We begin with a table of 11 crystals that contain strontium and their elastic constant C33, shear modulus and elastic constant C44. The values come from calculations with SevenNet-0, carried out in SevenNet. The column with the mean atomic mass is not calculated. Its values follow from the formula of each crystal.

<table>
<tr><th>crystal</th><th>structure</th><th>mean atomic mass (u)</th><th>C33 (GPa)</th><th>shear modulus (GPa)</th><th>C44 (GPa)</th></tr>
<tr><td>SrZrAl2O6</td><td>P4/mmm</td><td>32.9</td><td>332.67</td><td>109.0</td><td>110</td></tr>
<tr><td>Sr3Hf2NbO9</td><td>P-3m1</td><td>57.1</td><td>234.10</td><td>72.6</td><td>88</td></tr>
<tr><td>Sr2HfSnO6</td><td>P4/m</td><td>56.8</td><td>308.69</td><td>84.9</td><td>84</td></tr>
<tr><td>SrRu2PbO6</td><td>P4/mmm</td><td>59.3</td><td>186.64</td><td>39.3</td><td>51</td></tr>
<tr><td>SrLi2MgP2O8</td><td>P-3</td><td>22.6</td><td>135.50</td><td>46.6</td><td>49</td></tr>
<tr><td>SrNb2PbO6</td><td>P4/mmm</td><td>57.7</td><td>309.80</td><td>59.1</td><td>37</td></tr>
<tr><td>SrLaCu10</td><td>P6/mmm</td><td>71.8</td><td>164.88</td><td>30.1</td><td>34</td></tr>
<tr><td>Ba4SrO5</td><td>I4/mmm</td><td>71.7</td><td>104.69</td><td>32.1</td><td>32</td></tr>
<tr><td>Sr2NF</td><td>R-3m</td><td>52.1</td><td>90.68</td><td>26.3</td><td>21</td></tr>
<tr><td>Sr2ZrPbO6</td><td>P4mm</td><td>57.0</td><td>123.41</td><td>35.8</td><td>18</td></tr>
<tr><td>K2Ba3Sr3</td><td>R3m</td><td>94.1</td><td>29.03</td><td>5.4</td><td>5</td></tr>
</table>

Among the crystals in the table, SrZrAl2O6 has the highest elastic constant C44 (110 GPa), and K2Ba3Sr3 has the lowest elastic constant C44 (5 GPa). There is a tendency in the table for the shear modulus to be higher where the elastic constant C44 is higher. An exception is SrRu2PbO6. Its elastic constant C44 (51 GPa) is higher than that of SrNb2PbO6 (37 GPa), while its shear modulus (39.3 GPa) is lower than that of SrNb2PbO6 (59.1 GPa). SrLaCu10 and Sr2ZrPbO6 also go against the tendency. SrLaCu10 has the higher elastic constant C44 of the two, 34 GPa compared with 18 GPa, but its shear modulus of 30.1 GPa is lower than the 35.8 GPa of Sr2ZrPbO6. The 8 crystals that contain oxygen have a mean elastic constant C44 of 59 GPa, while the others average 20 GPa.

It should be kept in mind that these calculations say nothing about whether every crystal here can be made. Some are known only as calculated structures.